The formation energy, mean nearest-neighbour distance and density given here for 9 crystals of three elements are calculated values (PBEsol, VASP).

<table>
<tr><th>crystal</th><th>formation energy (eV/atom)</th><th>mean nearest-neighbour distance (Å)</th><th>density (g/cm³)</th></tr>
<tr><td>CaAl2Ga2 (Imm2)</td><td>-0.30</td><td>2.674</td><td>3.872</td></tr>
<tr><td>TiSnS4 (Cmmm)</td><td>-0.73</td><td>2.424</td><td>3.884</td></tr>
<tr><td>MgCd2S3 (Pmn2_1)</td><td>-0.88</td><td>2.483</td><td>3.981</td></tr>
<tr><td>LiIn2Ge (F-43m)</td><td>-0.03</td><td>3.032</td><td>5.983</td></tr>
<tr><td>Mn3Al5Ag2 (P4/mmm)</td><td>-0.17</td><td>2.627</td><td>6.118</td></tr>
<tr><td>Zn3TeN4 (Pmn2_1)</td><td>0.14</td><td>1.982</td><td>6.294</td></tr>
<tr><td>LiPt2S3 (R-3m)</td><td>-0.62</td><td>2.415</td><td>7.344</td></tr>
<tr><td>Hg6SeS5 (P3m1)</td><td>-0.17</td><td>2.556</td><td>7.655</td></tr>
<tr><td>SnPb3Se4 (Pm-3m)</td><td>-0.50</td><td>3.034</td><td>7.846</td></tr>
</table>

- Within this table, the formation energy cannot be inferred from the density. The two show no clear trend.
- The highest density in the table is found for SnPb3Se4, with 7.846 g/cm³. The lowest density is that of CaAl2Ga2, with 3.872 g/cm³.
- A similar density does not imply a similar formation energy, as seen for CaAl2Ga2 (3.872 g/cm³, -0.30 eV/atom) and TiSnS4 (3.884 g/cm³, -0.73 eV/atom).